The table lists the minimum direct gap and bulk modulus of 7 crystals that contain selenium. All values were calculated with PBE+D3(BJ) in VASP.

| crystal | structure | minimum direct gap (eV) | bulk modulus (GPa) |
|---|---|---|---|
| GaInSe2 | P6_3mc | 0.40 | 29 |
| Cu2WSe2S2 | Cmm2 | 1.50 | 30 |
| PtSnSe2S2 | C2/m | 0.94 | 38 |
| Hf3Se2S4 | P3m1 | 1.32 | 39 |
| As2Te2Se | R3m | 0.18 | 51 |
| HfSe2 | P2_1/c | 0.83 | 64 |
| RuSe2 | Pnnm | 1.13 | 144 |

Among these crystals, RuSe2 has the highest bulk modulus (144 GPa) and GaInSe2 the lowest bulk modulus (29 GPa). Knowing the bulk modulus of a crystal here says little about its minimum direct gap. The 3 crystals that contain sulfur have a mean bulk modulus of 36 GPa. For the others, the mean is 72 GPa.